# Calculated mean nearest-neighbour distance, formation energy and density for crystals that contain boron

For this table I ran MACE 0.3.16 with MACE-MPA-0 on 12 crystals that contain boron and took their mean nearest-neighbour distance, formation energy and density from the output. Unlike the other columns, the mean atomic mass needs no calculation. The formula determines it.

| crystal | mean nearest-neighbour distance (Å) | formation energy (eV/atom) | density (g/cm³) | mean atomic mass (u) |
|---|---|---|---|---|
| Al2B4P5N (C222) | 1.93 | -0.20 | 2.82 | 22 |
| Mg3B2O6 (Pnnm) | 1.58 | -2.80 | 2.99 | 17 |
| Al5BN6 (P3m1) | 1.81 | -1.23 | 3.21 | 19 |
| ZrB12 (Fm-3m) | 1.77 | -0.24 | 3.60 | 17 |
| GaInB2N4 (Pm) | 1.63 | -0.38 | 4.98 | 33 |
| Ga3InB (Pm-3m) | 2.43 | 0.32 | 6.15 | 67 |
| FeCo2NiB4 (Pm) | 1.96 | -0.32 | 7.34 | 34 |
| LuB2 (P6/mmm) | 2.12 | -0.71 | 9.76 | 66 |
| Y2Re4Si2BC (C2/m) | 2.24 | -0.50 | 10.40 | 100 |
| FePtB (Cm) | 2.07 | -0.13 | 13.10 | 87 |
| LaIr3B2 (P6/mmm) | 2.38 | -0.65 | 14.47 | 123 |
| Pt2B (P6_3/mmc) | 2.20 | -0.20 | 16.85 | 134 |

Ga3InB comes out on top in mean nearest-neighbour distance at 2.43 Å, while Mg3B2O6 sits at the bottom with 1.58 Å. I see a general trend: a larger mean nearest-neighbour distance usually comes with a higher mean atomic mass. One case that goes against this is Ga3InB and Pt2B: Ga3InB has the larger mean nearest-neighbour distance of the two (2.43 Å against 2.20 Å), yet its mean atomic mass of 67 u is lower than the 134 u of Pt2B.